For 14 crystals of four elements, the table gives the formation energy and volume per atom. These are calculated values, obtained with PBEsol in GPAW.

```
crystal      structure  formation energy (eV/atom)  volume per atom (Å³)
ZrTiCo4Si4        C2/m                      -0.776                 12.89
AuSn2SbTe5        P3m1                      -0.146                 28.68
ScTaPb2S6        Fm-3m                      -0.818                 22.67
ZnCd2TeSe2       P-3m1                      -0.349                 22.31
YScNb2O8            P2                      -3.203                 11.39
PdPtTeSe          Pmm2                      -0.222                 23.73
In4SbAs2P        I-42m                      -0.168                 28.74
Ta3WSi2Ge2          Pm                      -0.198                 15.83
MgV2ZnF10           C2                      -2.792                 12.38
Cu4SiGeTe6          Cm                      -0.061                 25.80
Ti4ZnGaC2        P-6m2                      -0.699                 13.39
Hf3Zn2Ga3Co        P-6                      -0.406                 16.11
ZnHg2PbTe4        Pmm2                      -0.178                 35.11
Ba2VGeS6         P-3m1                      -1.210                 21.86
```

If you sort the crystals by volume per atom, the formation energy mostly increases along with it, though a few crystals break the pattern. One exception is ScTaPb2S6, with a volume per atom of 22.67 Å³ and a formation energy of -0.818 eV/atom, compared with Ta3WSi2Ge2, with a volume per atom of 15.83 Å³ and a formation energy of -0.198 eV/atom. Its volume per atom is larger, but its formation energy is lower. Averaged over the 5 crystals that contain tellurium, the volume per atom is 27.13 Å³. For the rest of the table it is 17.25 Å³. In this table, ZnHg2PbTe4 has the largest volume per atom, at 35.11 Å³, and YScNb2O8 the smallest, at 11.39 Å³.